Each of the 16 point defects in crystals that contain molybdenum in the table was calculated with PET-OMat-S+D3(BJ) in UPET, and the columns give the resulting distance to the site's neighbours and change in volume per atom.

| crystal | crystal structure | defect | mean distance to neighbours (Å) | change in volume (%) |
|---|---|---|---|---|
| WMoTeS3 | P3m1 | 16.7% Bi | 2.956 | 4.227 |
| W3MoSe6S2 | P3m1 | I-doped, cell of 36 atoms | 2.755 | 2.047 |
| MoSeS | P-3m1 | 8.33% Bi | 2.713 | 3.057 |
| Mo4Te2SeS5 | P3m1 | 25% Bi | 2.712 | 6.895 |
| MoTe4Br | P-1 | Cl-doped, cell of 24 atoms | 2.675 | -0.671 |
| MoS2 | P6_3/mmc | Ce-doped, cell of 24 atoms | 2.601 | 3.278 |
| Mo2SeS3 | P3m1 | As-doped, cell of 24 atoms | 2.560 | -0.083 |
| Mo2TeSe2S | P3m1 | 12.5% As | 2.553 | -0.289 |
| WMoTe2S2 | P3m1 | As-doped, cell of 24 atoms | 2.538 | 0.415 |
| WMoS4 | P-6m2 | Sb-doped, −1% biaxial strain in the (0001) plane, cell of 24 atoms | 2.522 | 0.603 |
| W2Mo2TeS7 | P3m1 | Cl-doped, cell of 36 atoms | 2.512 | 0.198 |
| WMoSe4 | P-6m2 | 6.25% Cl | 2.469 | -0.289 |
| W3MoSe5S3 | P3m1 | Cl-doped, cell of 36 atoms | 2.456 | -0.462 |
| MoSe2 | P6_3/mmc | 25% P, −3% biaxial strain in the (0001) plane | 2.418 | -3.267 |
| Mo4Te3SeS4 | P3m1 | 8.33% V | 2.386 | -0.556 |
| WMo3S8 | Imm2 | Cr-doped, cell of 24 atoms | 2.314 | -1.308 |

Crystals with a larger change in volume per atom mostly have a larger distance to the site's neighbours as well, though not without exception. Compare Cl-doped W2Mo2TeS7 and Cl-doped MoTe4Br: the change in volume per atom is 0.198 % for Cl-doped W2Mo2TeS7 and -0.671 % for Cl-doped MoTe4Br, yet the distance to the site's neighbours of Cl-doped W2Mo2TeS7, 2.512 Å, is smaller than that of Cl-doped MoTe4Br, 2.675 Å. Of all entries, WMoTeS3 with 16.7% Bi has the largest distance to the site's neighbours, 2.956 Å, and Cr-doped WMo3S8 the smallest, 2.314 Å.